## Results for sheets that contain oxygen: effective electron mass and effective hole mass

Entries: 12 sheets that contain oxygen. Columns: effective electron mass and effective hole mass, as calculated with PBE+D3(BJ) in Quantum ESPRESSO 7.5.

```
crystal           form  electron mass (mₑ)  hole mass (mₑ)
Bi2S2O    single layer                0.14             0.1
Tl2O      single layer                0.13             0.2
Sb2IBrO2  single layer                0.22             0.4
LaIO          2 layers                0.59             0.6
Ge2CO2    single layer                0.33             0.7
Mg4H2O5       2 layers                0.92             0.8
MgH2O2        2 layers                0.79             1.0
SrH4O3    single layer                0.69             1.2
CaH2O2    single layer                0.76             1.3
InBrO     single layer                0.35             1.3
SnO           3 layers                0.34             1.8
LiIO4     single layer                1.06             2.7
```

The effective electron mass ranges from 0.13 mₑ for Tl2O to 1.06 mₑ for LiIO4. The effective electron mass and the effective hole mass tend to rise together, with some exceptions. Mg4H2O5 and SnO run against this: Mg4H2O5 has the larger effective electron mass (0.92 mₑ against 0.34 mₑ), yet its effective hole mass is smaller, 0.8 mₑ against 1.8 mₑ. The mean effective electron mass is 0.79 mₑ among the 4 crystals that contain hydrogen and 0.40 mₑ among the rest.